### Results for crystals that contain cobalt: net spin moments per atom

For 16 crystals that contain cobalt, the net spin moments per atom were calculated with LDA, using SIESTA. The values are collected below. Before these calculations, the structures had been relaxed with PBE. The mean atomic mass is read off the formula, so it does not depend on the calculations.

| crystal | structure | net moment per atom (μB) | mean atomic mass (u) |
|---|---|---|---|
| MnCo2Au | Pmm2 | 1.72 | 92 |
| FeCoB2 | Amm2 | 0.19 | 34 |
| Co2NiIrAs2 | P-62m | 0.15 | 86 |
| CoCu | WC type | 0.77 | 61 |
| FeCoB2 | Pmn2_1 | 0.27 | 34 |
| CoAs | Pnma | 0.00 | 67 |
| Fe3Co2Ni | P2/m | 2.05 | 57 |
| In4Co5NiAgPd | Pmm2 | 0.47 | 86 |
| MgCd2CoO4 | P3m1 | 0.38 | 47 |
| Fe7Co | Cmmm | 2.22 | 56 |
| CoSi | Pnma | 0.00 | 44 |
| CoMo | CsCl type | 0.76 | 77 |
| Fe3Co4Pd5 | Pmmm | 1.46 | 78 |
| CoRh | R-3m | 0.00 | 81 |
| Fe2Co3Ni | P3m1 | 1.74 | 58 |
| CdCo3O4 | P-4m2 | 1.06 | 44 |

MnCo2Au and Fe2Co3Ni have nearly the same net spin moment per atom, 1.72 μB and 1.74 μB, yet their mean atomic masses clearly differ: 92 u and 58 u. Sorted by net spin moment per atom, the crystals show no clear pattern in their mean atomic masses. Averaged over the 6 crystals that contain iron, the net spin moment per atom is 1.32 μB. Over the rest it is 0.53 μB.